### Computed volumes per atom for crystals that contain tin

The table lists the volumes per atom of 9 crystals that contain tin, calculated with PBEsol in VASP 6.6.1. Mean atomic masses follow from the composition and are not outputs of the calculations.

| crystal | volume per atom (Å³) | mean atomic mass (u) |
|---|---|---|
| Sn2Se3S (Pm) | 25.32 | 84.4 |
| Mn3Sn2Cl (P6/mmm) | 19.45 | 72.9 |
| Cu2ZnSnSe4 (I-4) | 22.73 | 78.4 |
| SnO (Pmn2_1) | 18.12 | 67.4 |
| SnSiO4 (P-42_1m) | 9.90 | 35.1 |
| ZrSn2 (Fddd) | 22.17 | 109.5 |
| LuNi4Sn (F-43m) | 13.69 | 88.1 |
| HfSnO4 (P-4m2) | 11.17 | 60.2 |
| SnSe (zinc blende) | 36.87 | 98.8 |

At the extremes of volume per atom lie SnSe, with 36.87 Å³, and SnSiO4, with 9.90 Å³. Crystals with a higher mean atomic mass tend to have a larger volume per atom as well. Compared with Sn2Se3S, ZrSn2 has a higher mean atomic mass, 109.5 u against 84.4 u, and nevertheless a smaller volume per atom, 22.17 Å³ against 25.32 Å³.